The band gaps shown here for 20 crystals that contain rubidium were obtained by calculation, with PBE as the method and GPAW 26.7.0 as the program. The crystal structures were relaxed beforehand with PBEsol. The mean atomic mass in the table is taken from the formula rather than from the calculations.

| crystal | mean atomic mass (u) | band gap (eV) |
|---|---|---|
| RbKCl2 (R-3m) | 48.9 | 5.01 |
| RbSO2F (P2_1/m) | 33.7 | 4.12 |
| RbTaO3 (C2/m) | 62.9 | 3.62 |
| RbCaI3 (Pnma) | 101.2 | 3.46 |
| Rb4ZrSe4 (P-43m) | 83.2 | 2.75 |
| Rb2LuAgI6 (Fm-3m) | 121.5 | 2.11 |
| RbPbI2Br (Pmmm) | 125.3 | 2.08 |
| Rb2PtCl4 (P4/mmm) | 72.5 | 1.99 |
| Rb2S (Pnma) | 67.7 | 1.93 |
| Rb2S (antifluorite) | 67.7 | 1.89 |
| Rb2ScAgCl6 (P4/mmm) | 53.6 | 1.67 |
| RbBiS2 (R-3m) | 89.6 | 1.38 |
| RbBa2PCl2 (P-6m2) | 77.0 | 1.37 |
| Rb2CdPbCl6 (P4/mmm) | 70.3 | 1.00 |
| RbTiCuP2 (P-4m2) | 51.8 | 0.80 |
| RbKY2Cd2As4 (Cm) | 82.7 | 0.77 |
| Rb2Sn2BrCl5 (Cmmm) | 66.6 | 0.66 |
| RbLaSi4 (C222_1) | 56.1 | 0.00 |
| RbLaSn2S6 (P4/mmm) | 65.4 | 0.00 |
| CsRbLa2Si8 (C2) | 60.1 | 0.00 |

We see no systematic link between the mean atomic mass and the band gap among these crystals. Among the crystals, 3 contain lanthanum. Their mean band gap is 0.00 eV, whereas that of the others is 2.15 eV.